Calculated formation energy, transverse speed of sound and Poisson's ratio are given below for 13 crystals of space group P1. All values were obtained with MACE-MPA-0 using MACE.

| crystal | formation energy (eV/atom) | transverse speed of sound (km/s) | Poisson's ratio |
|---|---|---|---|
| Zn12Te10SeS | -0.5296 | 2.0 | 0.304 |
| Al3PdPt3Ge | -0.8468 | 2.1 | 0.356 |
| Co3Cu2Ag2Rh | 0.2538 | 2.2 | 0.350 |
| Al3Pd2Pt2Ge | -0.8411 | 2.3 | 0.339 |
| La3Y3TaNbS14 | -1.6927 | 2.3 | 0.317 |
| Co2NiCu3Ir2 | 0.1191 | 2.5 | 0.323 |
| Si3GeP4SeO | -0.4639 | 3.0 | 0.246 |
| AlGa6InO12 | -2.0792 | 3.1 | 0.331 |
| Y2TaNbO8 | -3.2571 | 3.3 | 0.290 |
| Al3GaIn2N6 | -0.8042 | 4.2 | 0.270 |
| Si2As3PO14 | -1.8144 | 4.2 | 0.252 |
| Zn4Si3GeN8 | -0.6920 | 4.6 | 0.261 |
| Si3GeN4O2 | -1.4620 | 5.0 | 0.211 |

Where the transverse speed of sound is higher, the Poisson's ratio is usually lower, although the relation is not strict. The tendency does not hold for Al3Pd2Pt2Ge and Zn12Te10SeS. Although Al3Pd2Pt2Ge has a higher transverse speed of sound (2.3 km/s, against 2.0 km/s for Zn12Te10SeS), its Poisson's ratio of 0.339 is higher than the 0.304 of Zn12Te10SeS. The same departure is seen for Al3GaIn2N6 relative to Si3GeP4SeO, where Al3GaIn2N6 has the higher transverse speed of sound (4.2 km/s against 3.0 km/s) and yet a Poisson's ratio that is higher (0.270 versus 0.246). The 4 crystals that contain silicon have a mean Poisson's ratio of 0.242. For the remainder the mean is 0.320. The Poisson's ratio is highest for Al3PdPt3Ge, at 0.356, and lowest for Si3GeN4O2, at 0.211.